# Results for crystals of space group P6_3/mmc, mean nearest-neighbour distance, band gap and formation energy

Below you'll find mean nearest-neighbour distance, band gap and formation energy of 13 crystals of space group P6_3/mmc, as calculated with r2SCAN in the unnamed code. Keep in mind that the mean atomic mass is simply worked out from the formula.

\begin{tabular}{lrrrr}
\hline
crystal & mean nearest-neighbour distance (Å) & band gap (eV) & formation energy (eV/atom) & mean atomic mass (u) \\
\hline
TaIr3 & 2.735 & 0.0 & -0.73 & 189.40 \\
Ni3Sn & 2.538 & 0.0 & -0.13 & 73.70 \\
Mn3Pt & 2.399 & 0.0 & 0.15 & 89.97 \\
CaF2 & 2.363 & 6.9 & -4.05 & 26.02 \\
ScTl3C3 & 2.349 & 0.0 & 0.97 & 99.16 \\
YN & 2.320 & 1.1 & -1.87 & 51.46 \\
LuIn3C3 & 2.301 & 0.5 & 0.35 & 79.35 \\
ScIn3C3 & 2.277 & 0.6 & 0.39 & 60.78 \\
ScGa3C3 & 2.087 & 0.6 & -0.06 & 41.45 \\
ScAl3C3 & 2.061 & 0.3 & -0.55 & 23.13 \\
Na2CO3 & 1.678 & 4.0 & -1.87 & 17.66 \\
NaLiCO3 & 1.660 & 3.8 & -1.80 & 14.99 \\
Li2CO3 & 1.605 & 4.7 & -1.88 & 12.31 \\
\hline
\end{tabular}

Of all entries, ScTl3C3 shows the highest formation energy, 0.97 eV/atom, and CaF2 the lowest, -4.05 eV/atom. By and large, the band gap is smaller for crystals whose formation energy is higher. Against the tendency, ScIn3C3 and TaIr3 stand the other way round in band gap: ScIn3C3 has the higher formation energy (0.39 eV/atom vs. -0.73 eV/atom), but a band gap of 0.6 eV, which is larger than 0.0 eV. For the 4 entries that contain scandium, the mean formation energy comes to 0.19 eV/atom. The remaining crystals average -1.31 eV/atom. Each heavier member of the group gives a larger value of formation energy: ScAl3C3 -0.55 eV/atom, ScGa3C3 -0.06 eV/atom, ScIn3C3 0.39 eV/atom, ScTl3C3 0.97 eV/atom. Similar formation energy doesn't guarantee similar band gap. For YN and Li2CO3, the formation energy is -1.87 eV/atom and -1.88 eV/atom, while the band gap is 1.1 eV and 4.7 eV.